Values: band gaps of 14 crystals that contain aluminium, obtained from PBEsol calculations run in Quantum ESPRESSO. Each structure was first relaxed with PBE+D3(BJ). The mean atomic mass follows directly from the formula.

```
crystal            mean atomic mass (u)  band gap (eV)
AlBAs2 (P3m1)                        47           0.00
AlBP2 (P3m1)                         25           0.00
AlGaSbN (R3m)                        58           0.00
AlB7As8 (Imm2)                       44           0.44
AlB7P8 (Imm2)                        22           0.46
AlB2PN2 (Cm)                         18           0.54
Al2SeS (R3m)                         41           1.16
Al3B5N8 (Imm2)                       15           1.57
AlBN2 (P3m1)                         16           1.62
AlB3N4 (Pmm2)                        14           2.39
AlB7N8 (Imm2)                        13           2.77
ScAlB10N12 (Imm2)                    15           2.88
AlB5N6 (R32)                         14           3.75
AlB5N6 (P-62m)                       14           3.76
```

Averaged over the 9 crystals that contain nitrogen, the band gap is 2.14 eV, against 0.41 eV for the remainder. In most pairs of crystals, the one with the higher mean atomic mass has the smaller band gap. The trend fails for AlB7As8 against AlBP2. With the higher mean atomic mass (44 u against 25 u), AlB7As8 has the larger band gap (0.44 eV against 0.00 eV).